The values of densities shown here for 8 crystals of space group P-6m2 were obtained from calculations with LDA, run in SIESTA 5.4.2. The mean atomic mass depends only on the formula of a crystal and is therefore not part of the calculated results.

\begin{tabular}{lrr}
\hline
crystal & mean atomic mass (u) & density (g/cm³) \\
\hline
ScBN2 & 21 & 3.3 \\
GaInS2 & 62 & 4.5 \\
GaInSe2 & 86 & 5.6 \\
ScIn3C3 & 61 & 5.9 \\
GaInTe2 & 110 & 5.9 \\
InTe & 121 & 5.9 \\
InCuSn2 & 104 & 7.6 \\
WSbI & 144 & 10.4 \\
\hline
\end{tabular}

As a rule, though not without exceptions, the density is higher for crystals whose mean atomic mass is higher. The tendency does not hold for GaInSe2 and ScIn3C3. Although the mean atomic mass of GaInSe2 is higher (86 u compared with 61 u), its density of 5.6 g/cm³ is lower than the 5.9 g/cm³ of ScIn3C3. It may seem surprising that GaInSe2 is less dense than ScIn3C3 while having heavier atoms. The explanation is the volume per atom: 25.520 Å³ for GaInSe2 against 17.191 Å³ for ScIn3C3, which more than makes up for the extra mass. Likewise, InTe has the higher mean atomic mass when set against InCuSn2, at 121 u versus 104 u, while its density, at 5.9 g/cm³, is lower than the 7.6 g/cm³ of InCuSn2. InTe is less dense than InCuSn2 even though its atoms are heavier on average. The reason is that the volume per atom of InTe is 33.995 Å³, compared with 22.625 Å³ for InCuSn2, and in the ratio that defines density this larger volume wins out. Of all the entries, WSbI reaches the highest density and ScBN2 the lowest, with 10.4 g/cm³ and 3.3 g/cm³ respectively. In the series GaInS2 4.5 g/cm³, GaInSe2 5.6 g/cm³, GaInTe2 5.9 g/cm³, only one element changes, moving down a group of the periodic table, and the density rises at each step.